## Computed maximum zone-centre phonon frequency without LO shift and shear modulus for crystals that contain oxygen

The table below lists maximum zone-centre phonon frequency without LO shift and shear modulus for 11 crystals that contain oxygen, calculated with SevenNet-l3i5 in SevenNet. Unlike the other columns, mean atomic mass follows from the formula and was not calculated.

| crystal | max. phonon at Γ, no LO shift (cm⁻¹) | mean atomic mass (u) | shear modulus (GPa) |
|---|---|---|---|
| LaAl2BiO6 (Fm-3m) | 748 | 49.78 | 107.0 |
| YAl3O6 (C2/m) | 846 | 26.58 | 72.4 |
| Sr3Nb2SnO9 (P4/mmm) | 639 | 47.42 | 72.0 |
| Na2Pb6BiSbO12 (R-3) | 566 | 82.36 | 21.6 |
| Hf3WO8 (Immm) | 722 | 70.61 | 67.2 |
| Na2PbO2 (I4/mmm) | 438 | 57.04 | 18.3 |
| La2TiFeO6 (P4/mmm) | 695 | 47.75 | 56.3 |
| Ba2NbRuO6 (P4/mmm) | 660 | 56.46 | 74.3 |
| Sr2SiO4 (I4/mmm) | 579 | 38.19 | 71.5 |
| Cd3SiO (Pm-3m) | 366 | 76.26 | 9.6 |
| Ca2TaAlO6 (P4/mmm) | 789 | 38.41 | 97.1 |

Of all entries, LaAl2BiO6 has the highest shear modulus, at 107.0 GPa. Cd3SiO has the lowest, at 9.6 GPa. Crystals with a higher shear modulus tend to have a higher maximum zone-centre phonon frequency without LO shift as well, though not without exceptions. Compare LaAl2BiO6 with YAl3O6: shear modulus 107.0 GPa against 72.4 GPa, so LaAl2BiO6 has the higher shear modulus. Its maximum zone-centre phonon frequency without LO shift, 748 cm⁻¹, is still lower than the 846 cm⁻¹ of YAl3O6. The shear modulus of YAl3O6 (72.4 GPa) is close to that of Sr2SiO4 (71.5 GPa). Their maximum zone-centre phonon frequency without LO shift values, 846 cm⁻¹ and 579 cm⁻¹, are not. 3 of the crystals contain aluminium. Their mean shear modulus is 92.2 GPa, compared with 48.9 GPa for the rest.